Calculated maximum zone-centre phonon frequency without LO shift, density and minimum optical phonon frequency of crystals of space group R-3

Calculations with MACE-MPA-0+D3(BJ) in MACE give the maximum zone-centre phonon frequency without LO shift, density and minimum optical phonon frequency of the 9 crystals of space group R-3 listed in the table below. Unlike the other columns, the mean atomic mass is not calculated but follows from the formula alone.

```
crystal    max. phonon at Γ, no LO shift (cm⁻¹)  mean atomic mass (u)  density (g/cm³)  min. optical phonon at Γ (cm⁻¹)
Li2TaNbO6                                898.49                    38            5.912                             -107
TaNbAg2O6                                886.03                    59            7.899                              -94
Ba2TaBiO6                                741.70                    76            7.874                               31
Y2AlGaO6                                 741.50                    37            5.772                               41
Sr2ScBiO6                                700.46                    53            6.206                              -44
AlInO3                                   671.54                    38            5.938                              140
CaPbO3                                   544.03                    59            6.763                               94
InGeTe3                                  285.00                   114            6.223                               34
GePTe3                                   262.01                    97            5.762                               54
```

- The minimum optical phonon frequency tends to run against the maximum zone-centre phonon frequency without LO shift. Crystals whose maximum zone-centre phonon frequency without LO shift is higher mostly show a lower minimum optical phonon frequency, though not in every case.
- Exceptions exist, and AlInO3 and InGeTe3 provide one. Although AlInO3 has the higher maximum zone-centre phonon frequency without LO shift of the two, 671.54 cm⁻¹ against 285.00 cm⁻¹, its minimum optical phonon frequency of 140 cm⁻¹ is higher than that of InGeTe3, 34 cm⁻¹.
- The highest minimum optical phonon frequency in the table belongs to AlInO3 (140 cm⁻¹), the lowest to Li2TaNbO6 (-107 cm⁻¹).

A minus sign in front of a phonon frequency in this table marks it as imaginary, and an imaginary frequency shows that this form of the structure is not stable.